### Crystals that contain gallium: bulk modulus, estimated Vickers hardness and Debye temperature

Calculated values of bulk modulus, estimated Vickers hardness and Debye temperature are given for 19 crystals that contain gallium. All calculations were carried out in UPET at the PET-MAD-S 1.6+D3(BJ) level.

| crystal | bulk modulus (GPa) | estimated Vickers hardness (GPa) | elastic Debye temperature (K) |
|---|---|---|---|
| GaInSb2 (P-4m2) | 46 | 4 | 215.5 |
| Ga6In6Sb9AsP2 (P1) | 51 | 4 | 238.0 |
| AlGa2Sb2As (Imm2) | 58 | 5 | 285.8 |
| Ga3In3Sb2As2P2 (Pmm2) | 59 | 5 | 266.7 |
| GaInAs2 (R3m) | 60 | 5 | 270.2 |
| AlGaIn4As6 (Cm) | 61 | 4 | 264.4 |
| Ga3SbAsP (P3m1) | 64 | 6 | 316.4 |
| Ga5Sb2P3 (R3m) | 67 | 6 | 329.9 |
| AlGaIn2As2P2 (Fmm2) | 68 | 5 | 316.0 |
| Al4GaAs5 (Cm) | 70 | 6 | 367.7 |
| Al4GaAs5 (Imm2) | 70 | 6 | 368.7 |
| GaAlAs2 (P3m1) | 70 | 6 | 348.7 |
| AlGaIn2P4 (Pmm2) | 74 | 6 | 356.7 |
| Ga3InP4 (P-43m) | 78 | 7 | 380.9 |
| AlGa2P3 (P3m1) | 82 | 7 | 450.5 |
| GaBP2 (R3m) | 115 | 12 | 613.9 |
| AlGa3P2N2 (Cm) | 121 | 11 | 534.4 |
| GaAlN2 (P3m1) | 198 | 18 | 742.9 |
| Al3GaB2N6 (P1) | 251 | 24 | 1011.5 |

A tendency is seen for the Debye temperature to be higher where the bulk modulus is higher. One deviation is found for AlGaIn4As6 and AlGa2Sb2As. The bulk modulus is 61 GPa for AlGaIn4As6 and 58 GPa for AlGa2Sb2As, while the Debye temperature is 264.4 K and 285.8 K, so the Debye temperature of AlGaIn4As6 is lower despite its higher bulk modulus. At the upper end of the range of bulk modulus lies Al3GaB2N6 with 251 GPa. At the lower end lies GaInSb2 with 46 GPa. Averaged over the 3 crystals that contain nitrogen, the bulk modulus is 190 GPa. For the other crystals the average is 68 GPa.